Table: density of states near the Fermi level and distance to the site's neighbours of tantalum-doped crystals

This entry records the density of states near the Fermi level and distance to the site's neighbours of 9 tantalum-doped crystals. The values came from PBEsol calculations run in the unnamed plane-wave code.

```json
[
  {"crystal": "Ge", "crystal structure": "diamond", "defect": "Ta-doped, cell of 32 atoms", "DOS within 0.4 eV of the Fermi level (states/eV per atom)": 0.198, "mean distance to neighbours (Å)": 2.52},
  {"crystal": "Hf2CO", "crystal structure": "R-3m", "defect": "Ta-doped, cell of 28 atoms", "DOS within 0.4 eV of the Fermi level (states/eV per atom)": 0.284, "mean distance to neighbours (Å)": 2.27},
  {"crystal": "NbMoN2", "crystal structure": "P-6m2", "defect": "Ta-doped, cell of 32 atoms", "DOS within 0.4 eV of the Fermi level (states/eV per atom)": 0.402, "mean distance to neighbours (Å)": 2.19},
  {"crystal": "Nb2N", "crystal structure": "P-31m", "defect": "Ta-doped, cell of 27 atoms", "DOS within 0.4 eV of the Fermi level (states/eV per atom)": 0.414, "mean distance to neighbours (Å)": 2.14},
  {"crystal": "ZrCoF6", "crystal structure": "Fm-3m", "defect": "Ta-doped, cell of 32 atoms", "DOS within 0.4 eV of the Fermi level (states/eV per atom)": 0.455, "mean distance to neighbours (Å)": 1.91},
  {"crystal": "Nb3Ir", "crystal structure": "Pm-3n", "defect": "Ta-doped, cell of 32 atoms", "DOS within 0.4 eV of the Fermi level (states/eV per atom)": 0.755, "mean distance to neighbours (Å)": 2.97},
  {"crystal": "TiNb2Mo3", "crystal structure": "P4/mmm", "defect": "Ta-doped, cell of 24 atoms", "DOS within 0.4 eV of the Fermi level (states/eV per atom)": 1.013, "mean distance to neighbours (Å)": 2.76},
  {"crystal": "Sc", "crystal structure": "fcc", "defect": "Ta-doped, cell of 27 atoms", "DOS within 0.4 eV of the Fermi level (states/eV per atom)": 1.672, "mean distance to neighbours (Å)": 3.10},
  {"crystal": "Pa", "crystal structure": "fcc", "defect": "Ta-doped, cell of 27 atoms", "DOS within 0.4 eV of the Fermi level (states/eV per atom)": 1.945, "mean distance to neighbours (Å)": 3.19}
]
```

Ta-doped Pa came out with the largest distance to the site's neighbours (3.19 Å), while Ta-doped ZrCoF6 had the smallest distance to the site's neighbours (1.91 Å). The table showed a tendency for the density of states near the Fermi level to be higher in crystals whose distance to the site's neighbours was larger. Against this tendency, the density of states near the Fermi level of Ta-doped Ge (0.198 states/eV per atom) was lower than that of Ta-doped ZrCoF6 (0.455 states/eV per atom), even though Ta-doped Ge had the larger distance to the site's neighbours (2.52 Å against 1.91 Å).